## Calculated electron affinity and minimum direct gap of sheets that contain oxygen

The table lists the electron affinity and minimum direct gap of 8 sheets that contain oxygen, calculated with rev-vdW-DF2 in VASP.

```
crystal                       form  electron affinity (eV)  minimum direct gap (eV)
AgNO2                 single layer                     5.4                     1.81
WO2      parallel, O over a hollow                     5.3                     1.69
ZnPtO2                    2 layers                     5.2                     0.85
BiClO                 single layer                     4.9                     3.41
SnPbO2                    4 layers                     4.0                     1.72
AlClO                 single layer                     2.2                     6.06
AlHO2                 single layer                     1.8                     3.93
ScHO2                 single layer                     1.6                     3.76
```

On the whole, as minimum direct gap rises, electron affinity falls, with some departures. AgNO2 and ZnPtO2 do not fit. The minimum direct gap is larger for AgNO2 (1.81 eV against 0.85 eV), while the electron affinity of AgNO2 is larger (5.4 eV against 5.2 eV). The largest electron affinity in the table belongs to AgNO2 (5.4 eV), the smallest to ScHO2 (1.6 eV).